For 17 crystals of four elements, the elastic constant C33, mean nearest-neighbour distance and density were calculated with MACE-MPA-0+D3(BJ) using MACE, and the results are collected in the following table.

```
crystal              C33 (GPa)  mean nearest-neighbour distance (Å)  density (g/cm³)
HfZnAl2O6 (P-3m1)        154.4                                1.896            5.827
InSiCN (P3m1)            364.9                                1.897            5.624
Mg2TiGeO6 (R3)           270.3                                1.907            4.352
LaAl2BiO6 (P-3m1)        289.6                                1.965            6.297
ScAlIn2N4 (P-42m)        159.1                                1.998            5.367
AlFeBi2O6 (R3)           164.6                                2.021            8.270
Sr3HfGeO7 (I4mm)         271.4                                2.104            6.364
Ba2YNbO6 (P4/mmm)        250.1                                2.235            5.937
CsZr2BiO6 (P4/mmm)       325.1                                2.249            6.956
TiPbTeO2 (P4/mmm)        107.2                                2.344            7.630
MgCdSeS (R3m)             80.8                                2.499            4.009
TiSn2SeS5 (P3m1)          33.6                                2.537            4.452
Mg2Zn4Te3Se3 (P3m1)       91.0                                2.540            4.793
Zn4Si3GeSb8 (P-4)         69.1                                2.601            5.252
Zn3Hg3Te5Se (P3m1)        83.1                                2.676            6.794
MnBi2Te2Se2 (R3m)         61.1                                2.860            7.465
K2Hg2SbP (P-6m2)          22.2                                2.959            5.816
```

The values of elastic constant C33 span the interval between K2Hg2SbP, at 22.2 GPa, and InSiCN, at 364.9 GPa. In general, the mean nearest-neighbour distance is smaller where the elastic constant C33 is higher, with some exceptions. A case that does not fit is that of CsZr2BiO6 and HfZnAl2O6. The elastic constant C33 is 325.1 GPa for CsZr2BiO6 and 154.4 GPa for HfZnAl2O6, and the mean nearest-neighbour distance is 2.249 Å and 1.896 Å, so the crystal with the higher elastic constant C33 here has the larger mean nearest-neighbour distance.